### Crystals that contain sulfur: band gaps

Here we look at 13 crystals that contain sulfur. Their band gaps were calculated with WC in GPAW 26.7.0 and are given in the table. We took the crystal structures as relaxed beforehand with r2SCAN. We list the mean atomic mass for reference. It is worked out from the formula, not from the calculations.

\begin{tabular}{lrrr}
\hline
crystal & structure & band gap (eV) & mean atomic mass (u) \\
\hline
SnPbTeS & P4/mmm & 0.00 & 121.4 \\
Ba2Ag2CS & P-6m2 & 0.00 & 89.1 \\
CuInS2 & I-42d & 0.00 & 60.6 \\
HgTe4S & Pmmn & 0.00 & 123.8 \\
Pb4Te2SeS & Pmmm & 0.00 & 149.4 \\
GaCuS2 & R-3m & 0.49 & 49.3 \\
Cu2GePbS4 & I-4 & 0.55 & 66.9 \\
CoAsS & P2\_13 & 0.89 & 55.3 \\
MgAl2In2CdS8 & Imm2 & 1.76 & 48.3 \\
Mg2CdSe2S & Cmc2\_1 & 1.99 & 58.5 \\
Ga2CdS4 & I-4 & 2.12 & 54.3 \\
Al2CdS4 & spinel & 2.44 & 42.1 \\
Mg3Se2S & Cmc2\_1 & 2.73 & 43.8 \\
\hline
\end{tabular}

As a rule of thumb for this table, the band gap is smaller in crystals whose mean atomic mass is higher. The tendency does not hold everywhere. Compare Mg2CdSe2S and GaCuS2: the mean atomic mass is 58.5 u for Mg2CdSe2S and 49.3 u for GaCuS2, while the band gap is 1.99 eV for Mg2CdSe2S and 0.49 eV for GaCuS2, so the band gap of Mg2CdSe2S is larger.

Ga2CdS4 and MgAl2In2CdS8 are another exception: Ga2CdS4 has the higher mean atomic mass (54.3 u against 48.3 u), yet its band gap is larger, at 2.12 eV compared with 1.76 eV. The 4 crystals that contain cadmium have a mean band gap of 2.08 eV, the others one of 0.52 eV. One should expect the band gaps obtained with WC to fall below the measured values in most cases.